# Table: Young's modulus and maximum atomic spin moment for crystals that contain vanadium

Here are the calculated Young's modulus and maximum atomic spin moment for 13 crystals that contain vanadium, obtained with PBE in the unnamed code.

| crystal | Young's modulus (GPa) | max. spin moment of an atom (μB) |
|---|---|---|
| NbVSe4 (Pmma) | 23.61 | 1.317 |
| VO2 (I4/mmm) | 30.37 | 0.742 |
| V2MnCdO7 (C2) | 55.79 | 3.896 |
| YVO3 (cubic perovskite) | 133.46 | 0.782 |
| Ba3V2O7 (I4/mmm) | 152.13 | 0.742 |
| VMnB2O6 (R-3) | 155.60 | 3.884 |
| HfVO4 (I4_1md) | 252.45 | 0.813 |
| VO2 (fluorite) | 281.67 | 0.948 |
| VCr2AlO6 (R3) | 282.65 | 2.438 |
| V3InN4 (Pm-3m) | 290.91 | 1.065 |
| TiVW2O8 (Immm) | 294.85 | 1.332 |
| VO2 (rutile) | 300.23 | 0.833 |
| VN (rock salt) | 418.42 | 0.247 |

V2MnCdO7 has the largest maximum atomic spin moment in the table (3.896 μB). The smallest maximum atomic spin moment belongs to VN (0.247 μB). In this table the Young's modulus and the maximum atomic spin moment show no clear relation.